The table below lists the distance to the site's neighbours and change in volume per atom of 12 point defects in crystals that contain copper, all calculated with HSE06 in the unnamed plane-wave code.

| crystal | crystal structure | defect | mean distance to neighbours (Å) | change in volume (%) |
|---|---|---|---|---|
| GaCuSe2 | I-42d | O-doped, cell of 40 atoms | 2.327 | -1.8 |
| AlCu | C2/m | Ga-doped, cell of 30 atoms | 2.744 | 0.1 |
| Cu2ZnSnSe4 | I-42m | 6.25% Ge | 2.521 | 0.2 |
| Ca2CuO3 | Immm | F-doped, cell of 30 atoms | 2.054 | 1.4 |
| LaCuO2 | R-3m | 12.5% Cd | 2.131 | 1.6 |
| CuPd | CsCl type | Cd-doped, cell of 32 atoms | 2.679 | 1.6 |
| Cu3PSe4 | Pmn2_1 | 8.33% Hg | 2.681 | 2.8 |
| AlCuO2 | P6_3/mmc | As-doped, cell of 32 atoms | 2.075 | 4.2 |
| MgCu2O3 | Pmmn | 16.7% F | 2.291 | 4.6 |
| La2CuO4 | I4/mmm | P-doped, cell of 35 atoms | 2.205 | 5.4 |
| Cu3AsSe4 | I-42m | 16.7% Cd | 2.663 | 5.4 |
| CuPN2 | I-42d | Te-doped, cell of 32 atoms | 2.371 | 6.1 |

The changes in volume per atom range from -1.8 % for O-doped GaCuSe2 to 6.1 % for Te-doped CuPN2. In this set of crystals, the distance to the site's neighbours shows no clear dependence on the change in volume per atom.